## Table of density and volume per atom for crystals of four elements

The following table gives calculated density and volume per atom for 10 crystals of four elements. The calculations used r2SCAN as implemented in the unnamed code.

| crystal | density (g/cm³) | volume per atom (Å³) |
|---|---|---|
| Hf6CoNi3Si6 (Cm) | 10.2 | 15.0 |
| SiGe2SnO8 (P1) | 3.8 | 15.5 |
| Ti6TaNb5Al12 (I4mm) | 5.3 | 16.4 |
| Si6GeSn2C3 (Cm) | 4.1 | 17.3 |
| Hf2SiGeSe2 (P-4m2) | 9.2 | 18.5 |
| MgZnGeS4 (Imma) | 3.5 | 19.6 |
| Ga6As3P2N (P31m) | 5.1 | 19.6 |
| YPd3I2N2 (Cc) | 6.3 | 22.6 |
| AlGaSbAs (Pmm2) | 4.7 | 25.9 |
| AlCdBiTe (R3m) | 5.9 | 33.6 |

Knowing the density of one of these crystals gives little indication of its volume per atom. The mean atomic mass divided by the volume per atom gives the density. Expressed in u and Å³, the quotient is converted to g/cm³ by multiplying by 1.6605.